Calculated band gaps for crystals that contain lead

None of the values in this table are measured. The band gaps of these 14 crystals that contain lead come from HSE06@PBE calculations carried out in GPAW. The crystal structures were relaxed beforehand with a different method, r2SCAN. The mean atomic mass follows from the formula of each crystal and was not calculated.

| crystal | mean atomic mass (u) | band gap (eV) |
|---|---|---|
| Sr2ZrPbO6 (Fm-3m) | 57 | 4.38 |
| Ba4Zr2HfPbO12 (I4/mmm) | 65 | 4.20 |
| ZrSnPb2O6 (Cm) | 72 | 3.69 |
| ZrHfPb2O6 (Fm-3m) | 78 | 3.51 |
| CdPbS2 (P3m1) | 96 | 1.84 |
| Zn2Pb2Se3S (Pm) | 102 | 1.44 |
| Cs4Sn3PbBr12 (Im-3m) | 103 | 1.16 |
| SnPbI2F2 (P4mm) | 103 | 2.44 |
| Cs2SnPbBr6 (Fm-3m) | 107 | 1.50 |
| Pb7SeS6 (C2/m) | 123 | 0.78 |
| CdPb3Se4 (C2/m) | 131 | 1.24 |
| Pb2SeS (R-3m) | 131 | 0.74 |
| Cd3Pb9Te6SeS5 (Cm) | 134 | 0.97 |
| Pb4Te3S (C2/m) | 155 | 1.04 |

In most cases, going to a crystal with a larger band gap brings a lower mean atomic mass. Pb4Te3S and Pb2SeS run against this: Pb4Te3S has the larger band gap (1.04 eV against 0.74 eV), yet its mean atomic mass is higher (155 u against 131 u). Averaged over the 4 crystals that contain oxygen, the band gap is 3.94 eV, compared with 1.31 eV for the remaining ones.